## Computed gap between filled and empty levels and defect formation energy for a set of point defects in crystals that contain fluorine

The table lists the gap between filled and empty levels and defect formation energy of 11 point defects in crystals that contain fluorine, calculated with PBE in VASP 6.6.1.

| crystal | crystal structure | defect | gap between filled and empty levels (eV) | defect formation energy (eV) |
|---|---|---|---|---|
| RbMgF3 | cubic perovskite | Mg vacancy, cell of 34 atoms | 0.000 | 11.810 |
| MgF2 | Imma | F vacancy (2-fold site), cell of 23 atoms | 0.749 | 6.512 |
| CaClF | – | F vacancy (site 1 of 3), sheet, cell of 35 atoms | 0.000 | 6.285 |
| BaSn2PbF8 | – | F vacancy (site 4 of 4), sheet, cell of 23 atoms | 1.073 | 4.993 |
| LiPF6 | R-3 | F vacancy, +3% biaxial strain in the (0001) plane, cell of 31 atoms | 1.808 | 4.878 |
| CsP4F13 | I-4 | F vacancy (site 3 of 4), cell of 35 atoms | 0.000 | 4.600 |
| Ba2Zr2N3F3 | P-4m2 | N vacancy (6-fold site), cell of 29 atoms | 0.000 | 4.296 |
| CsHgF3 | P4/mmm | H interstitial, +2% biaxial strain in the (001) plane, cell of 31 atoms | 0.641 | 2.603 |
| PbIF | – | I vacancy, sheet, cell of 23 atoms | 0.000 | 2.578 |
| AlF3 | ReO3 type | F vacancy, cell of 31 atoms | 1.137 | 2.028 |
| BaPdF4 | I4/mcm | Pd vacancy, cell of 23 atoms | 0.141 | 1.852 |

Within this table, the gap between filled and empty levels could not be predicted from the defect formation energy. The defect formation energy ranged from 1.852 eV for the Pd vacancy in BaPdF4 to 11.810 eV for the Mg vacancy in RbMgF3.

Each defect was neutral, and its energy was computed for atoms exchanged with the pure elements.